# Surface energy and mean nearest-neighbour distance of films that contain tantalum

This table holds the surface energy and mean nearest-neighbour distance that I calculated for 9 films that contain tantalum. The calculations were done with PET-OMat-S in UPET.

```
crystal,crystal structure,film,surface energy (J/m²),mean nearest-neighbour distance (Å)
Zr2TaC3(001),I4/mmm,20.6 Å,1.38,2.24
Ta2NbV2C5(010),Immm,4.4 Å,1.34,2.09
TiTa2Si3Ge3(001),C2,20.0 Å,1.74,2.61
TaMo2(100),Fmmm,7.9 Å,3.19,2.64
TaNb3AsP3(010),Cm,6.7 Å,2.41,2.49
TaCoSb(110),half-Heusler,8.4 Å,0.93,2.49
TaVP2(100),Imm2,6.5 Å,2.49,2.38
Ta2VC3(001),Immm,13.8 Å,2.94,2.15
TaW2C3(11-20),P-6m2,4.4 Å,3.31,2.09
```

No clear connection between the surface energy and the mean nearest-neighbour distance shows up in these results.